# Table of transverse speed of sound and electron mean free path at 300 K for crystals that contain titanium

The table covers 13 crystals that contain titanium. Their transverse speed of sound and electron mean free path at 300 K were not measured but calculated, using PBEsol as implemented in the unnamed plane-wave code.

| crystal | transverse speed of sound (km/s) | electron mean free path at 300 K (nm) |
|---|---|---|
| TiMo3N4 (P-6m2) | 5.23 | 2.87 |
| TiMo3N4 (P-3m1) | 5.17 | 3.80 |
| TiNbCN (I4_1md) | 5.49 | 4.51 |
| TiTaAlW (P4mm) | 2.67 | 4.76 |
| TiNbWSi6 (P2) | 4.80 | 7.82 |
| TiCo6Mo (P-6m2) | 3.88 | 7.85 |
| TiMo3 (P2/m) | 3.13 | 8.27 |
| TiRu2Ge (P4/mmm) | 3.15 | 11.43 |
| TiVSi2Ge2 (F222) | 4.42 | 13.36 |
| Ti3Ru2 (I4/mmm) | 3.61 | 14.28 |
| Ba2TiTaO6 (Fm-3m) | 3.74 | 15.55 |
| Ti2TaSi6 (C222) | 4.90 | 15.73 |
| TiNb2Si6 (C222) | 5.22 | 17.57 |

The electron mean free path at 300 K and the transverse speed of sound showed no clear relation in this table.